This section reports calculated values of the density of states near the Fermi level, degree of spin polarisation near the Fermi level and net spin moment per atom for 11 crystals of two elements. All calculations were carried out in PySCF at the LDA level. The geometries were not optimized with the present method. They had been relaxed with PBE in advance.

| crystal | structure | DOS within 0.2 eV of the Fermi level (states/eV per atom) | degree of spin polarisation (%) | net moment per atom (μB) |
|---|---|---|---|---|
| DyBi | CsCl type | 5.2 | 79.8 | 2.5 |
| TbTe | WC type | 3.9 | 94.3 | 3.5 |
| TmN | rock salt | 3.8 | 98.2 | 1.0 |
| PrN | rock salt | 3.4 | 99.2 | 1.0 |
| CoRu | CsCl type | 1.9 | 49.5 | 0.9 |
| LaCo5 | P6/mmm | 1.7 | 80.1 | 1.2 |
| GdCo5 | P6/mmm | 1.6 | 78.7 | 2.4 |
| FeSi | zinc blende | 1.6 | 71.0 | 0.6 |
| CoRu | P-3m1 | 1.0 | 13.9 | 0.7 |
| FeSi | P6_3/mmc | 1.0 | 54.4 | 0.8 |
| MnGa | P4/mmm | 0.5 | 30.1 | 1.3 |

The crystals PrN and CoRu (P-3m1) mark the two ends of the range in degree of spin polarisation near the Fermi level, with 99.2 % and 13.9 %, respectively. In general, the degree of spin polarisation near the Fermi level is higher where the density of states near the Fermi level is higher. The trend does not hold for all pairs. The density of states near the Fermi level of DyBi is higher than that of PrN (5.2 states/eV per atom against 3.4 states/eV per atom), but its degree of spin polarisation near the Fermi level is lower (79.8 % against 99.2 %).